Below are 14 point defects in crystals that contain antimony with their distance to the site's neighbours and change in volume per atom. I computed every value in VASP at the PBE level.

| crystal | crystal structure | defect | mean distance to neighbours (Å) | change in volume (%) |
|---|---|---|---|---|
| PdSbS | P2_13 | Ge-doped, cell of 24 atoms | 2.530 | -1.6 |
| In2SbP | Pmm2 | 25% Te | 2.959 | 2.1 |
| CaZn2Sb2 | P-3m1 | Ag-doped, cell of 30 atoms | 3.096 | -1.6 |
| AlGa3Sb4 | P3m1 | 6.25% Sn | 2.655 | -0.2 |
| AlIn2Sb2As | P3m1 | 25% Mg | 2.722 | -1.3 |
| RuSb2 | Pnnm | Cu-doped, −2.4% biaxial strain in the (001) plane, cell of 24 atoms | 2.662 | 1.9 |
| GaIn2Sb3 | P3m1 | 25% Si | 2.697 | -3.2 |
| AlIn5Sb6 | Cm | 20% Cd | 2.838 | -0.9 |
| GaSb | zinc blende | Pb-doped, cell of 54 atoms | 2.925 | 1.5 |
| BiSb | P2_1/m | 12.5% Pb | 3.268 | -0.9 |
| CoSb3 | Im-3 | 12.5% Ni | 2.574 | 0.8 |
| In4SbP2N | Pmm2 | 6.25% Sn | 2.264 | 0.3 |
| AlGa2Sb3 | P3m1 | Be-doped, cell of 24 atoms | 2.489 | -2.7 |
| AlGa2InSb4 | Pm | 12.5% Te | 2.854 | 2.4 |

The change in volume per atom and the distance to the site's neighbours appear unrelated in this set of crystals. Of all the crystals here, BiSb with 12.5% Pb has the largest distance to the site's neighbours (3.268 Å) and In4SbP2N with 6.25% Sn the smallest distance to the site's neighbours (2.264 Å).